Calculated values of mean nearest-neighbour distance, minimum optical phonon frequency, elastic constant C11 and elastic constant C13 for 14 crystals of space group P4/mmm follow. Method: PET-OMat-S, program: UPET.

| crystal | mean nearest-neighbour distance (Å) | min. optical phonon at Γ (cm⁻¹) | C11 (GPa) | C13 (GPa) |
|---|---|---|---|---|
| SrLi2PbH6 | 2.04 | -206.40 | 96.5 | 20.82 |
| SrFe2PbO6 | 2.12 | 30.22 | 212.6 | 86.35 |
| Cu4As2S | 2.45 | -72.41 | 142.3 | 47.56 |
| GaFe2Co | 2.54 | 155.79 | 174.2 | 111.78 |
| Ni9PdPt2 | 2.57 | 79.76 | 274.8 | 162.71 |
| MnNi3Pt2 | 2.57 | 67.60 | 313.0 | 152.78 |
| Ni3PtGe4 | 2.60 | 14.75 | 123.5 | 114.15 |
| Re5Mo3 | 2.70 | -102.50 | 399.0 | 253.50 |
| Fe2CoPt5 | 2.70 | 69.53 | 336.5 | 128.54 |
| ZnTlPt2 | 2.76 | 38.15 | 160.7 | 106.87 |
| ZnPt6Sn | 2.79 | 44.53 | 281.3 | 176.36 |
| TaNbPt6 | 2.82 | 75.45 | 336.5 | 219.72 |
| InPd2Sn | 2.89 | 34.94 | 128.3 | 91.24 |
| BaSrPCl | 3.17 | 45.25 | 61.8 | 11.53 |

A higher elastic constant C11 tends to go with a higher elastic constant C13 in this set. Compare SrFe2PbO6 with Ni3PtGe4: elastic constant C11 212.6 GPa and 123.5 GPa, elastic constant C13 86.35 GPa and 114.15 GPa. Here the higher elastic constant C11 comes with the lower elastic constant C13. Another case is Fe2CoPt5 against ZnPt6Sn. The elastic constant C11 is 336.5 GPa for Fe2CoPt5 and 281.3 GPa for ZnPt6Sn, so Fe2CoPt5 has the higher elastic constant C11. Its elastic constant C13, however, is lower, at 128.54 GPa compared with 176.36 GPa for ZnPt6Sn.

Where the phonon table shows a negative frequency, read it as imaginary. The structure in that form is not stable.